# Data for crystals of space group Pbcm that contain oxygen: band gap on the k-point mesh and maximum atomic spin moment

The table below lists the band gap on the k-point mesh and maximum atomic spin moment of 8 crystals of space group Pbcm that contain oxygen, as calculated with r2SCAN in VASP 6.6.1. Relaxation of the crystal structures had been carried out with PBE+U in advance. Zero stands for any gap under 0.1 eV.

```
crystal   gap on the k-point mesh (eV)  max. spin moment of an atom (μB)
NaLuVO4                            0.9                               0.9
YMnAgO4                            0.0                               2.9
KYMnO4                             0.1                               2.8
RbVO3                              3.1                               0.0
LuMnAgO4                           0.0                               3.0
CsYCrO4                            0.2                               2.0
RbLaCrO4                           0.0                               2.0
CsVO3                              3.2                               0.0
```

For the 3 crystals that contain vanadium, the mean band gap on the k-point mesh is 2.4 eV. For the remaining crystals it is 0.1 eV. As a rule, the crystals with the larger band gap on the k-point mesh are those with the smaller maximum atomic spin moment. KYMnO4 and RbLaCrO4 run against this tendency. Although KYMnO4 has the larger band gap on the k-point mesh (0.1 eV, compared with 0.0 eV for RbLaCrO4), its maximum atomic spin moment of 2.8 μB is larger than the 2.0 μB of RbLaCrO4.